Computed elastic constant C33, elastic constant C13 and density for crystals of space group P4/mmm that contain gold

We report the calculated elastic constant C33, elastic constant C13 and density of 10 crystals of space group P4/mmm that contain gold. All values come from SevenNet-l3i5 runs in SevenNet 0.13.0.

```
crystal    C33 (GPa)  C13 (GPa)  density (g/cm³)
Ni7Au            259        178            10.75
Cu6AuSn          156        118            10.41
ScZnAu6          146        118            14.90
Mn6GaAuC2        320        112             8.61
Ga2FeAu          139        110            11.33
AuPdSn4           69         50             8.64
NiAuSn4           69         45             8.54
NaAuO            320         27             8.14
NaAu2N            59          8             8.42
InAuSe            58          6             7.16
```

At the extremes of elastic constant C13 lie Ni7Au, with 178 GPa, and InAuSe, with 6 GPa. In most cases, the density is higher where the elastic constant C13 is higher. The trend does not hold for Cu6AuSn and Ga2FeAu. Although the elastic constant C13 of Cu6AuSn is higher (118 GPa versus 110 GPa), its density, 10.41 g/cm³, is lower than that of Ga2FeAu, 11.33 g/cm³.